**The elastic constant C12, shear modulus, transverse speed of sound and band gap of crystals that contain oxygen**

We look at 12 crystals that contain oxygen in this table. The columns hold the elastic constant C12, shear modulus, transverse speed of sound and band gap. Every value was calculated with the unnamed code using PBEsol.

| crystal | C12 (GPa) | shear modulus (GPa) | transverse speed of sound (km/s) | band gap (eV) |
|---|---|---|---|---|
| Ba8Sb4H2O (I4/mmm) | 19.98 | 21.56 | 1.998 | 0.523 |
| Ba4PbO5 (I4/m) | 55.74 | 37.86 | 2.332 | 2.085 |
| MgCdO2 (P-4m2) | 63.83 | 28.70 | 2.383 | 1.000 |
| ThSeO (P4/nmm) | 89.71 | 66.82 | 2.621 | 0.584 |
| ScAlBi2O6 (R3) | 147.41 | 54.79 | 2.704 | 1.793 |
| CaBiAsO6 (P312) | 115.34 | 49.34 | 2.889 | 1.679 |
| AlIn3O6 (R3) | 155.58 | 76.84 | 3.380 | 1.738 |
| MgSnO3 (R-3) | 123.20 | 77.91 | 3.733 | 2.737 |
| Mg2ZnCdO4 (P4/mmm) | 115.27 | 79.48 | 3.737 | 0.180 |
| Sr2SiO4 (I4/mmm) | 93.52 | 84.47 | 3.975 | 4.152 |
| LiAlO2 (P4_12_12) | 71.23 | 49.77 | 4.361 | 4.634 |
| CaGeO3 (cubic perovskite) | 115.82 | 126.29 | 4.972 | 0.869 |

For CaGeO3 the shear modulus is 126.29 GPa. No crystal in the table goes above that. For Ba8Sb4H2O it is 21.56 GPa, and none goes below. Now compare transverse speed of sound and shear modulus. Crystals with a higher transverse speed of sound mostly have a higher shear modulus as well. This is a tendency, not a strict rule. Here is a case that breaks the rule. LiAlO2 has a transverse speed of sound of 4.361 km/s, AlIn3O6 one of 3.380 km/s. So the transverse speed of sound is higher for LiAlO2. Its shear modulus is 49.77 GPa, though, and that is lower than 76.84 GPa for AlIn3O6. A further case is CaBiAsO6 versus ThSeO. CaBiAsO6 has the higher transverse speed of sound, 2.889 km/s compared with 2.621 km/s. Even so, its shear modulus is lower. It comes to 49.34 GPa, while ThSeO has 66.82 GPa.